This table gives the densities of states near the Fermi level of 9 crystals that contain palladium, as obtained from PBEsol calculations carried out in VASP 6.6.1. The geometries entering these calculations come from a prior relaxation with PBE. The column with the mean atomic mass contains no calculated values. These follow from the formula of each crystal.

\begin{tabular}{lrrr}
\hline
crystal & structure & mean atomic mass (u) & DOS within 0.2 eV of the Fermi level (states/eV per atom) \\
\hline
Co3PdSi3Ge & R3 & 55.01 & 0.442 \\
NiPdSi2 & Pmn2\_1 & 55.32 & 0.266 \\
Ni3Pd2PtSi3 & Pm & 74.25 & 0.239 \\
TiPdGe & P-62m & 75.64 & 0.508 \\
Pd2SiGe & P2\_1 & 78.39 & 0.306 \\
Pd3PtSiGe3 & Pm & 95.04 & 0.266 \\
ZnPd3 & P6\_3/mmc & 96.16 & 1.096 \\
PdPtSiGe & Pmn2\_1 & 100.55 & 0.245 \\
Pd2PbAs2 & P4/nmm & 113.98 & 0.456 \\
\hline
\end{tabular}

In this table, the mean atomic mass and the density of states near the Fermi level show no clear relation to each other.